A comparison of gallium-doped crystals that contain silicon by density of states near the Fermi level and substitution energy

My calculations with r2SCAN in VASP gave the density of states near the Fermi level and substitution energy of the 9 gallium-doped crystals that contain silicon shown in the table.

```
crystal     crystal structure                      defect  DOS within 0.4 eV of the Fermi level (states/eV per atom)  substitution energy (eV)
Si3Ge2SnC2               P3m1  Ga-doped, cell of 32 atoms                                                       0.09                     -1.01
Si3Sn                  P2_1/m  Ga-doped, cell of 32 atoms                                                       0.12                     -0.91
CaSi2                    R-3m  Ga-doped, cell of 24 atoms                                                       0.13                     -0.30
WMoSi2Ge2                Cmmm  Ga-doped, cell of 36 atoms                                                       0.17                     -0.23
TiPt3Si4                   Pm  Ga-doped, cell of 32 atoms                                                       0.43                     -0.09
Si3Ge6Sn                  R3m  Ga-doped, cell of 30 atoms                                                       0.10                      0.06
Hf3Si2                 P4/mbm  Ga-doped, cell of 30 atoms                                                       0.63                      0.75
TaSiC2                   P3m1  Ga-doped, cell of 48 atoms                                                       0.21                      1.41
NiIr2RuSi8               Cmmm  Ga-doped, cell of 24 atoms                                                       0.26                      2.61
```

There is a rough trend in the table. The crystals with a higher density of states near the Fermi level usually also have a higher substitution energy. I noticed at least one case that does not fit. With 0.13 states/eV per atom, the density of states near the Fermi level of Ga-doped CaSi2 is higher than the 0.10 states/eV per atom of Ga-doped Si3Ge6Sn, but the substitution energy of Ga-doped CaSi2 is lower, at -0.30 eV against 0.06 eV. The comparison of Ga-doped TiPt3Si4 with Ga-doped TaSiC2 breaks the tendency too: Ga-doped TiPt3Si4 has a higher density of states near the Fermi level, 0.43 states/eV per atom rather than 0.21 states/eV per atom, but a substitution energy that is lower, -0.09 eV rather than 1.41 eV. All defects I considered are neutral. Their energies refer to atoms exchanged with the pure elements.